Crystals of space group Cm: transverse speed of sound and longitudinal speed of sound

The table lists the transverse speed of sound and longitudinal speed of sound of 7 crystals of space group Cm, all calculated with PBE in GPAW.

| crystal | transverse speed of sound (km/s) | longitudinal speed of sound (km/s) |
|---|---|---|
| SiGe2C3 | 5.3 | 8.525 |
| Li2TiCu2S4 | 2.7 | 4.937 |
| Al3Ga3Bi2SbAs3 | 2.3 | 4.090 |
| AlGa5As6 | 2.9 | 4.945 |
| Ge3TeSeS | 2.0 | 3.411 |
| Rb2K2Se3S3 | 1.6 | 2.773 |
| Si11Ge | 4.9 | 8.122 |

The longitudinal speed of sound ranges from 2.773 km/s for Rb2K2Se3S3 to 8.525 km/s for SiGe2C3. Sorted by longitudinal speed of sound, the crystals stand in exactly the same order as when sorted by transverse speed of sound. On average, the longitudinal speed of sound is 3.707 km/s for the 3 crystals that contain sulfur and 6.421 km/s for the rest.